### Calculated mean nearest-neighbour distance, density of states near the Fermi level and density of crystals that contain zirconium

For 9 crystals that contain zirconium, the mean nearest-neighbour distance, density of states near the Fermi level and density were calculated with r2SCAN, using GPAW 26.7.0. The results are gathered in the table below. The mean atomic mass follows from the formula alone, so it is not among the calculated results.

| crystal | mean nearest-neighbour distance (Å) | DOS within 0.2 eV of the Fermi level (states/eV per atom) | density (g/cm³) | mean atomic mass (u) |
|---|---|---|---|---|
| ZrNbF6 (Fm-3m) | 2.063 | 1.100 | 3.464 | 37.26 |
| ZrSi3Ge3C (R3m) | 2.133 | 0.155 | 4.465 | 50.67 |
| ZrC (P6_3/mmc) | 2.239 | 0.080 | 5.585 | 51.62 |
| CaLi2ZrAs4 (P4mm) | 2.688 | 0.316 | 4.819 | 55.61 |
| ZrHfC2 (P4/mmm) | 2.339 | 0.118 | 9.532 | 73.43 |
| Zr2InB (P6_3/mmc) | 2.590 | 0.567 | 6.467 | 77.02 |
| ZrHf2CN2 (P-3m1) | 2.289 | 0.264 | 11.193 | 81.37 |
| Zr6In2Ni (P-62m) | 2.841 | 1.183 | 7.146 | 92.85 |
| Zr5Te4 (I4/m) | 2.949 | 0.585 | 7.045 | 107.39 |

The mean nearest-neighbour distance ranges from 2.063 Å for ZrNbF6 to 2.949 Å for Zr5Te4. Crystals with a higher mean atomic mass tend to have a larger mean nearest-neighbour distance as well. We should not read too much into this tendency. For ZrHf2CN2 the mean atomic mass is 81.37 u and for CaLi2ZrAs4 it is 55.61 u, so ZrHf2CN2 has the higher mean atomic mass. Its mean nearest-neighbour distance, however, is smaller, at 2.289 Å against 2.688 Å.